Crystals that contain oxygen compared by band gaps

GPAW 26.7.0 calculations with GLLB-SC gave the band gaps of the 13 crystals that contain oxygen in the table. All crystal structures had been relaxed with r2SCAN before these calculations. The mean atomic mass is not a calculated result but follows from the formula.

```
crystal    structure  mean atomic mass (u)  band gap (eV)
TiO2            Pbcn                    27           4.71
MgGeO3            Cm                    29           2.40
GeO2            Pbcn                    35           4.02
Ga2O3           R-3c                    37           4.91
NaIO3           P6_3                    40           6.48
KAs4BrO6      P6/mmm                    43           5.30
HfWSi2O8        Imm2                    46           1.39
Ag2CO3        P2_1/m                    46           1.36
BaTiO3          I4/m                    47           4.85
Sr2Cl2O         Cmmm                    52           7.21
Ba2TiSnO6       Amm2                    54           4.34
TaRhO4        I4_1md                    58           2.13
ScInBi2O6         R3                    67           5.10
```

Sr2Cl2O has the largest band gap in the table (7.21 eV), and Ag2CO3 has the smallest band gap (1.36 eV). A plot of mean atomic mass against band gap for these crystals would show scatter rather than a trend. These results say nothing about whether every crystal listed can be made. Some have only been proposed on paper.